### Crystals that contain iron: maximum atomic spin moments

Calculations with r2SCAN in GPAW 26.7.0 supplied the maximum atomic spin moments shown for the 11 crystals that contain iron in this table. Unlike the other columns, the mean atomic mass comes from the formula alone and not from the calculations.

```
crystal	structure	mean atomic mass (u)	max. spin moment of an atom (μB)
CsFeMo2O8	P-3m1	42.39	4.118
NaFeO2	R-3m	27.71	4.088
TiFeO3	R3c	30.34	3.687
Na4FeO3	Cc	24.48	3.441
Mn2Fe4CoNi	P4mm	56.36	3.318
Fe3Ni3Pt2	P-4m2	91.72	3.182
Fe8Ni3Pt	P-3m1	68.16	3.024
Fe4Co2SiGe	P-4m2	55.25	2.829
FeGePb	P4_2/mcm	111.89	2.792
FeGePb	Ima2	111.89	2.779
Fe3Si	Fm-3m	48.91	2.647
```

The largest maximum atomic spin moment in the set belongs to CsFeMo2O8 (4.118 μB), and the smallest belongs to Fe3Si (2.647 μB). There is a broad tendency for the mean atomic mass to move opposite to the maximum atomic spin moment, so that a larger maximum atomic spin moment mostly comes with a lower mean atomic mass. Among the crystals that break the pattern are Fe3Ni3Pt2 and Fe3Si, where a larger maximum atomic spin moment for Fe3Ni3Pt2 (3.182 μB against 2.647 μB) goes with a higher mean atomic mass (91.72 u against 48.91 u). Another departure from the trend appears with CsFeMo2O8 and Na4FeO3. Although the maximum atomic spin moment of CsFeMo2O8 is larger (4.118 μB compared with 3.441 μB for Na4FeO3), its mean atomic mass (42.39 u) is higher than that of Na4FeO3 (24.48 u). With a maximum atomic spin moment of 2.829 μB for Fe4Co2SiGe and 2.779 μB for FeGePb (Ima2), the two are close in this respect, whereas the mean atomic mass is 55.25 u for Fe4Co2SiGe and 111.89 u for FeGePb (Ima2).